Table of band gaps for crystals that contain bromine

This table holds calculated band gaps for 14 crystals that contain bromine. The calculations used LDA and were run in CP2K. I took the structures from an earlier relaxation with r2SCAN. The mean atomic mass is fixed by the formula of each crystal, so it is not an output of the calculations.

```
crystal     structure  band gap (eV)  mean atomic mass (u)
Na3BrCl2       I4/mmm          4.378                  36.6
CsCaBr3      P6_3/mmc          3.965                  82.5
RbKIBr         P4/mmm          3.729                  82.8
Rb6Br5Cl         C2/m          3.722                  79.0
Cs2MgCdBr6      P-3m1          3.041                  88.2
LaScBr4Cl2         Pm          2.224                  71.8
MgInBr3          Pnma          1.958                  75.8
Bi4IBr3O4          Pm          1.898                 105.5
Bi2IBrO2       Pmn2_1          1.762                 109.5
Tl6Br5Cl         C2/m          1.697                 138.4
CdBiS2Br         C2/m          1.523                  93.1
Cs2SnBr6        Fm-3m          1.203                  96.0
In6Br5Cl         C2/m          0.939                  93.7
AgBr        rock salt          0.339                  93.9
```

Where the band gap is larger, the mean atomic mass is mostly lower. Bi2IBrO2 does not follow this: its band gap is larger than that of In6Br5Cl (1.762 eV against 0.939 eV), yet its mean atomic mass is higher (109.5 u against 93.7 u).